# Crystals of space group P-6m2 and their phonon-limited resistivity at 300 K and elastic constant C11

I calculated the phonon-limited resistivity at 300 K and elastic constant C11 of 14 crystals of space group P-6m2 with PBEsol, running the unnamed code, and set out the values in the table below.

```
crystal    resistivity from phonons at 300 K (μΩ cm)  C11 (GPa)
InAg2Au                                            7     127.47
RhRu3                                              8     599.83
V3MoN4                                            10     696.55
Mo2AsP                                            12     326.63
Ti4InGeC2                                         19     306.75
MgTi4InC2                                         19     267.26
Pt3Ru3W2                                          22     525.90
NbVC2                                             24     464.98
TaW2C3                                            24     646.00
ZrHfNb2N4                                         26     546.91
Ta3MoN4                                           27     660.11
Nb3MoN4                                           35     614.50
Ti3MoN4                                           41     530.20
Ta2P3                                             53     215.94
```

For these crystals, phonon-limited resistivity at 300 K and elastic constant C11 seem to vary independently of one another. Averaged over the 3 crystals that contain indium, the elastic constant C11 is 233.83 GPa. For the remaining crystals the mean is 529.78 GPa. Of the crystals in the table, V3MoN4 has the highest elastic constant C11, 696.55 GPa, and InAg2Au the lowest, 127.47 GPa.